Crystals of space group C2/m: maximum zone-centre phonon frequency without LO shift, Young's modulus and minimum optical phonon frequency

These are my MACE-MPA-0 results from MACE 0.3.16 for 9 crystals of space group C2/m, listing the maximum zone-centre phonon frequency without LO shift, Young's modulus and minimum optical phonon frequency of each.

| crystal | max. phonon at Γ, no LO shift (cm⁻¹) | Young's modulus (GPa) | min. optical phonon at Γ (cm⁻¹) |
|---|---|---|---|
| Pb4Te2SeS | 160.8 | 55.01 | 26 |
| Zr4ZnPt | 208.7 | 134.34 | 34 |
| Cd2Ni3Sn2 | 219.8 | 76.88 | 57 |
| In3Au5Se4 | 228.0 | 14.61 | -53 |
| V3Ni8Mo | 238.1 | 242.99 | 96 |
| BaZrAl8 | 361.8 | 71.11 | 47 |
| Ti2NbAl9 | 367.2 | 232.07 | 143 |
| Sr2SnPbO6 | 650.0 | 146.06 | 67 |
| Zr2Ta3C5 | 667.4 | 534.75 | 101 |

- Of all the entries, Zr2Ta3C5 comes out with the highest Young's modulus (534.75 GPa), while the lowest Young's modulus belongs to In3Au5Se4 (14.61 GPa).
- Crystals with a higher minimum optical phonon frequency mostly have a higher Young's modulus as well, though not in every case.
- One case that doesn't fit is Cd2Ni3Sn2 compared with Zr4ZnPt. The minimum optical phonon frequency of Cd2Ni3Sn2 is 57 cm⁻¹ and that of Zr4ZnPt is 34 cm⁻¹, but the Young's modulus of Cd2Ni3Sn2 (76.88 GPa) is lower than the 134.34 GPa of Zr4ZnPt.

Some frequencies in the table are negative. This is the usual way of writing imaginary frequencies, and their presence means the structure is not stable as given.